Ionisation energy, minimum direct gap and electron affinity of films that contain magnesium

The table below lists the ionisation energy, minimum direct gap and electron affinity of 15 films that contain magnesium, calculated with LAK in VASP. All calculations start from structures that had already been relaxed with PBE.

| crystal | crystal structure | film | ionisation energy (eV) | minimum direct gap (eV) | electron affinity (eV) |
|---|---|---|---|---|---|
| MgV2O6(010) | C2/m | 3.5 Å | 7.766 | 2.831 | 5.0 |
| Mg2ZnCdO4(11-20) | R3m | 7.8 Å | 6.115 | 1.722 | 4.4 |
| MgCdSeS(11-20) | R3m | 8.4 Å | 6.574 | 2.830 | 3.7 |
| MgHf2O5(010) | Cmcm | 10.3 Å | 7.552 | 3.862 | 3.7 |
| MgCdS2(11-20) | P3m1 | 8.2 Å | 6.736 | 3.145 | 3.6 |
| MgSe(110) | rock salt | 11.7 Å | 5.331 | 1.858 | 3.5 |
| MgZnSe2(11-20) | R3m | 8.3 Å | 6.376 | 2.979 | 3.4 |
| Mg4CdSe5(11-20) | R3m | 6.4 Å | 6.241 | 2.892 | 3.4 |
| MgSn2O3(010) | P2_1/m | 6.0 Å | 4.763 | 1.975 | 3.0 |
| MgSiO3(100) | C2/m | 12.6 Å | 8.128 | 5.463 | 2.8 |
| LiMgP(10-10) | P-62m | 11.3 Å | 3.981 | 1.297 | 2.8 |
| CaMgF4(010) | Cmmm | 14.3 Å | 8.789 | 6.313 | 2.5 |
| MgO(110) | rock salt | 13.5 Å | 4.953 | 2.516 | 2.4 |
| MgSiN2(010) | Pna2_1 | 16.2 Å | 5.742 | 3.727 | 2.2 |
| Mg2SO(110) | P4/mmm | 19.4 Å | 5.856 | 3.869 | 2.0 |

Looking at the minimum direct gap, LiMgP(10-10) is at the low end of the table with 1.297 eV and CaMgF4(010) at the high end with 6.313 eV. Crystals with a larger minimum direct gap mostly have a higher ionisation energy as well. Mg2SO(110) and MgV2O6(010) go against this: Mg2SO(110) has a minimum direct gap of 3.869 eV and MgV2O6(010) one of 2.831 eV, but the ionisation energy is 5.856 eV for Mg2SO(110) and 7.766 eV for MgV2O6(010), so that of Mg2SO(110) is lower.